Listed below are 9 crystals of space group Pmmn together with their volume per atom and density. These values were obtained from PBE calculations in VASP. Unlike the other columns, the mean atomic mass derives from the chemical formula alone.

```
crystal	mean atomic mass (u)	volume per atom (Å³)	density (g/cm³)
NaC2	15.7	12.72	2.0
SnO	67.4	18.94	5.9
MgZnS	40.6	21.07	3.2
SbH	61.4	17.40	5.9
Ag	107.9	17.68	10.1
NaB3	13.9	10.96	2.1
TaAs3	101.4	18.72	9.0
HfGe3	99.1	18.31	9.0
InH	57.9	16.88	5.7
```

As a rule, though not without exceptions, the crystals with the higher mean atomic mass are also those with the higher density. One exception is NaC2, compared with NaB3. Although the mean atomic mass of NaC2 is higher (15.7 u against 13.9 u), its density (2.0 g/cm³) is lower than that of NaB3 (2.1 g/cm³).

Density equals the mean atomic mass divided by the volume per atom. With the mass in u and the volume in Å³, the quotient is multiplied by 1.6605 to obtain g/cm³. The highest density in the table belongs to Ag (10.1 g/cm³). The lowest belongs to NaC2 (2.0 g/cm³).